Below are calculated values of the band gaps for 9 crystals that contain thallium. The method is PBE, and the program is CP2K. The geometry of each crystal was relaxed beforehand, using PBEsol. The column with the mean atomic mass is not a computed result. It is derived from the formula. These results say nothing about whether each crystal can be made. Some have so far only been described on paper.

```
crystal,structure,mean atomic mass (u),band gap (eV)
Na4TlBrCl4,R-3m,52,3.47
Hf2TlSbO6,Amm2,78,2.65
CaAlTlN2,Cm,60,1.42
GaTlBi2O6,P-6m2,79,1.15
GaTlTeSe,Fmmm,120,0.24
Tl2Pb3O5F2,I4/mmm,96,0.17
TlCuSn2P4,I-4,79,0.00
Tl4AsF,R-3m,152,0.00
TlCu2Te2,I4/mmm,117,0.00
```

Most crystals with a higher mean atomic mass have a smaller band gap. The rule is not strict. Compare GaTlTeSe with TlCuSn2P4. The mean atomic mass is higher for GaTlTeSe (120 u) than for TlCuSn2P4 (79 u). Still, the band gap of GaTlTeSe is larger, at 0.24 eV against 0.00 eV. Hf2TlSbO6 and TlCuSn2P4 have nearly the same mean atomic mass, 78 u and 79 u. Their band gap differs clearly, 2.65 eV against 0.00 eV.